Table of maximum shift of a host atom and defect formation energy for magnesium vacancies

Below are the maximum shift of a host atom and defect formation energy of 8 magnesium vacancies. All values come from MACE-MPA-0 calculations run in MACE.

| crystal | crystal structure | defect | max. shift of a host atom (Å) | defect formation energy (eV) |
|---|---|---|---|---|
| MgZn | P6_3/mmc | Mg vacancy (6-fold site), cell of 35 atoms | 0.167 | 0.2 |
| CaMgO4 | P2_1/c | Mg vacancy, cell of 23 atoms | 0.257 | 6.6 |
| MgGeN2 | P3m1 | Mg vacancy, cell of 35 atoms | 0.075 | 6.8 |
| MgSiO3 | Pnma | Mg vacancy, cell of 39 atoms | 0.084 | 7.1 |
| MgZn3O4 | P3m1 | Mg vacancy, cell of 31 atoms | 0.331 | 6.9 |
| Mg | R-3m | Mg vacancy (site 1 of 2), cell of 26 atoms | 0.024 | 0.8 |
| Li2Mg2BiAs | Pmm2 | Mg vacancy (3-fold site), cell of 35 atoms | 0.192 | 1.1 |
| YMg2 | P6_3/mmc | Mg vacancy (site 1 of 2), cell of 35 atoms | 0.093 | 1.2 |

We see no clear link between the defect formation energy and the maximum shift of a host atom for these crystals.

These are neutral defects, and the energies refer to exchange of atoms with the pure elements.